For 13 crystals that contain niobium, the density and formation energy were calculated in VASP at the TPSS level and are listed in the table. The mean atomic mass is not a calculated result. It follows from the formula.

| crystal | structure | density (g/cm³) | formation energy (eV/atom) | mean atomic mass (u) |
|---|---|---|---|---|
| TaNb | P4/mmm | 12.366 | 0.17 | 136.93 |
| Nb3Pt | Pm-3n | 11.273 | −0.37 | 118.45 |
| TaNb3 | Pm-3n | 10.286 | 0.08 | 114.92 |
| TaNb2Mo3 | P4/mmm | 10.898 | −0.15 | 109.10 |
| Nb3In | Pm-3n | 8.714 | −0.01 | 98.38 |
| Nb6InCd | Pm-3 | 8.741 | 0.09 | 98.08 |
| NbFeSb | half-Heusler | 8.668 | −0.32 | 90.17 |
| TiNbSi2Ge2 | F222 | 6.271 | −0.52 | 57.03 |
| Nb2SiN | P4/mmm | 6.737 | −0.15 | 56.98 |
| SrNbO3 | R-3c | 5.724 | −2.90 | 45.70 |
| TiNbAlC | P-6m2 | 5.260 | −0.70 | 44.94 |
| Ti3NbSi4 | Pmmm | 4.949 | −0.54 | 43.61 |
| Li3NbS4 | P-43m | 1.742 | −1.15 | 30.25 |

Crystals with a higher density mostly have a higher formation energy as well. An exception appears with Nb3Pt, whose density of 11.273 g/cm³ exceeds that of Nb3In (8.714 g/cm³). Its formation energy, −0.37 eV/atom, is nevertheless lower than that of Nb3In, −0.01 eV/atom.

TaNb2Mo3 and Nb6InCd also go against the trend: TaNb2Mo3 has the higher density (10.898 g/cm³ against 8.741 g/cm³), yet its formation energy is lower than that of Nb6InCd (−0.15 eV/atom against 0.09 eV/atom). The highest formation energy in the table belongs to TaNb (0.17 eV/atom), the lowest to SrNbO3 (−2.90 eV/atom).